## Minimum optical phonon frequency and maximum zone-centre phonon frequency without LO shift of crystals of space group R3

For 18 crystals of space group R3, the table gives the minimum optical phonon frequency and maximum zone-centre phonon frequency without LO shift. The calculations used PET-OMAD-S as implemented in UPET 0.3.1. The column for mean atomic mass is derived from the formula alone.

\begin{tabular}{lrrr}
\hline
crystal & min. optical phonon at Γ (cm⁻¹) & max. phonon at Γ, no LO shift (cm⁻¹) & mean atomic mass (u) \\
\hline
TiWH2O6 & -1410 & 1312 & 33 \\
Hf3Si3N8 & 79 & 906 & 52 \\
Li2TiWO6 & 159 & 897 & 34 \\
Si3Ge3N8 & 165 & 894 & 30 \\
Zn2WGeO6 & 64 & 846 & 48 \\
Ge3Sn3N8 & 90 & 789 & 49 \\
Zn2GeSnO6 & 115 & 689 & 42 \\
Sc3Al2GaN6 & 133 & 676 & 29 \\
Zn2GePbO6 & 104 & 634 & 51 \\
Li2TaVS6 & -52 & 440 & 44 \\
Co3NiSi4 & 180 & 431 & 43 \\
Ag6SbPS6 & 19 & 422 & 71 \\
SrSiP & -135 & 401 & 49 \\
SrSiSb & -60 & 399 & 79 \\
SrSiAs & -88 & 393 & 64 \\
Ta3MoSe6 & 89 & 282 & 111 \\
Nb3V3GaGe & 113 & 233 & 72 \\
Zn6TeSe5 & 48 & 222 & 76 \\
\hline
\end{tabular}

In general, a higher maximum zone-centre phonon frequency without LO shift goes with a lower mean atomic mass, with some exceptions. Hf3Si3N8 and Sc3Al2GaN6 go against this tendency. The maximum zone-centre phonon frequency without LO shift of Hf3Si3N8 is higher (906 cm⁻¹ against 676 cm⁻¹), yet its mean atomic mass is higher (52 u against 29 u). Averaged over the 3 crystals that contain tungsten, the maximum zone-centre phonon frequency without LO shift is 1018 cm⁻¹. The other crystals average 521 cm⁻¹.

In the table, imaginary phonon frequencies are given with a negative sign. Any structure with such a frequency is unstable in this form.